Calculated ionisation energy, electron affinity and band gap of films with (11-20) faces that contain antimony

Here 6 films with (11-20) faces that contain antimony are compared by their ionisation energy, electron affinity and band gap, each value calculated with PBE+D3 as implemented in SIESTA. Structural relaxation was not part of these runs: it had been done before with PBEsol.

```
crystal,crystal structure,film,ionisation energy (eV),electron affinity (eV),band gap (eV)
Al3Ga2SbAs4(11-20),R3m,4.1 Å,5.21,3.5,1.71
AlGaInSb3(11-20),P3m1,4.4 Å,4.77,3.5,1.26
AlGa4Sb5(11-20),R3m,4.3 Å,4.70,3.6,1.14
GaBSbAs(11-20),R3m,3.8 Å,5.07,3.9,1.18
Al4GaSb3P2(11-20),R3m,8.3 Å,4.85,4.0,0.81
In5BiSb4(11-20),R3m,7.0 Å,4.34,4.2,0.16
```

If the rows are compared pairwise, the one with the larger band gap usually has the smaller electron affinity. Against the tendency, GaBSbAs(11-20) combines a larger band gap than AlGa4Sb5(11-20) (1.18 eV against 1.14 eV) with an electron affinity that is larger (3.9 eV against 3.6 eV).